### Crystals that contain oxygen: computed mean nearest-neighbour distance, formation energy and density

Using GPAW 26.7.0 with PBE, the mean nearest-neighbour distance, formation energy and density were calculated for 9 crystals that contain oxygen, and the table below gives the values.

```
crystal             mean nearest-neighbour distance (Å)  formation energy (eV/atom)  density (g/cm³)
MgZnSn2O6 (R3)                                     2.06                      −1.788              6.0
Ba2ScNbO6 (Pmm2)                                   2.16                      −3.066              5.8
Ba3SrNb2O9 (P-3m1)                                 2.18                      −2.896              5.7
Sr2TiSnO6 (P4mm)                                   2.11                      −2.644              5.5
ZnSiO3 (R32)                                       1.86                      −1.966              5.1
Ti2MnZnO6 (R3)                                     1.93                      −2.363              4.8
YTi3O6 (R3)                                        2.03                      −2.962              4.7
CaZrAl2O6 (P4/mmm)                                 1.99                      −2.866              4.6
HgSO4 (F-43m)                                      1.61                      −0.845              3.2
```

In most cases, a crystal with a higher formation energy has a smaller mean nearest-neighbour distance. Against this trend, MgZnSn2O6 has a higher formation energy than Ti2MnZnO6 (−1.788 eV/atom and −2.363 eV/atom), but a mean nearest-neighbour distance that is larger, 2.06 Å as opposed to 1.93 Å. Among these crystals, the highest formation energy belongs to HgSO4 (−0.845 eV/atom) and the lowest formation energy to Ba2ScNbO6 (−3.066 eV/atom).